The table lists the maximum atomic spin moment and maximum gap near the Fermi level of 10 point defects in crystals that contain scandium, all calculated with PBE in CP2K.

| crystal | crystal structure | defect | max. spin moment of an atom (μB) | max. gap near the Fermi level (eV) |
|---|---|---|---|---|
| LuY2ScO6 | R3 | Cd-doped, cell of 40 atoms | 0.115 | 3.97 |
| YScAl4N6 | Cm | 5.56% C | 0.672 | 1.68 |
| ScInO3 | R32 | Ge-doped, cell of 40 atoms | 0.542 | 1.91 |
| LuScSi2O7 | C2 | N-doped, cell of 33 atoms | 0.914 | 2.84 |
| ScGaN2 | R-3m | Pb-doped, cell of 28 atoms | 0.380 | 1.15 |
| ScAl2Ga3N6 | P31m | 16.7% Pb | 0.235 | 1.05 |
| LiScS2 | R-3m | Sb-doped, cell of 28 atoms | 0.635 | 0.50 |
| ScAlGa2N4 | P-42m | Pb-doped, cell of 32 atoms | 0.185 | 1.27 |
| LuScTa2O8 | P2 | Mo-doped, cell of 24 atoms | 0.912 | 2.39 |
| Ba2ScTaO6 | Amm2 | 16.7% P | 0.757 | 0.76 |

Of all entries, N-doped LuScSi2O7 shows the largest maximum atomic spin moment and Cd-doped LuY2ScO6 the smallest maximum atomic spin moment. For these crystals, the maximum atomic spin moment and the maximum gap near the Fermi level appear unrelated. A mean maximum atomic spin moment of 0.267 μB holds for the 3 crystals that contain gallium, against 0.650 μB for the rest.